For 13 crystals of the CsCl type, the table gives the Fermi velocity, density of states near the Fermi level and lattice parameter a as calculated with optB86b-vdW in VASP.

| crystal | mean Fermi velocity (×10⁵ m/s) | DOS within 0.2 eV of the Fermi level (states/eV per atom) | a (Å) |
|---|---|---|---|
| FeNi | 2.382 | 1.577 | 2.8237 |
| ScCd | 3.261 | 1.083 | 3.5046 |
| NbRu | 3.287 | 1.612 | 3.1631 |
| MnMo | 3.356 | 1.488 | 2.9695 |
| ScAl | 4.509 | 0.403 | 3.3592 |
| ScCu | 4.739 | 0.692 | 3.2309 |
| MnPd | 5.916 | 0.567 | 3.0905 |
| BePd | 6.050 | 0.414 | 2.8176 |
| CaPd | 6.369 | 0.378 | 3.4903 |
| TiRu | 7.174 | 0.262 | 3.0608 |
| MgPd | 7.970 | 0.450 | 3.1566 |
| LiAg | 9.237 | 0.292 | 3.1383 |
| LiPt | 10.009 | 0.350 | 2.9333 |

Knowing the Fermi velocity of a crystal here says little about its lattice parameter a. In the series BePd 2.8176 Å, MgPd 3.1566 Å, CaPd 3.4903 Å, where only one element moves down its group, the lattice parameter a rises at every step. The lattice parameter a ranges from 2.8176 Å for BePd to 3.5046 Å for ScCd.